**Survey of band gap and ionisation energy across films with (10-11) faces**

This table reports calculated band gap and ionisation energy for 10 films with (10-11) faces. All values come from HSE06 calculations performed in VASP. The calculations were performed on structures that had been relaxed with PBEsol beforehand.

```
crystal          crystal structure                     film  band gap (eV)  ionisation energy (eV)
Na3Sb(10-11)              P6_3/mmc                    8.3 Å          0.822                    3.09
Ag6TeO6(10-11)                 R-3                   10.0 Å          1.177                    6.30
Ge(10-11)                 P6_3/mmc         10.9 Å, H-capped          1.418                    4.78
Mg3P2(10-11)                 P-3m1                   12.5 Å          2.130                    6.02
Si6SO11(10-11)                   –   14 Å, S at the surface          2.384                    7.25
Si6SeO11(10-11)                  –  14 Å, Se at the surface          2.511                    6.82
SiO2(10-11)                      –   14 Å, O at the surface          3.925                    8.10
TiZnO3(10-11)                  R-3                    8.4 Å          4.445                    7.80
Sc2O3(10-11)                  R-3c                    8.8 Å          5.032                    6.60
TiO2(10-11)                 P3_221                    7.8 Å          5.061                    8.96
```

On the whole, a larger band gap is accompanied by a higher ionisation energy. Sc2O3(10-11) and Si6SO11(10-11) go against this tendency. Sc2O3(10-11) has the larger band gap of the two (5.032 eV against 2.384 eV). Yet its ionisation energy is lower: 6.60 eV against 7.25 eV. With an ionisation energy of 8.96 eV, TiO2(10-11) stands at the top of the set. Na3Sb(10-11) stands at the bottom, with 3.09 eV.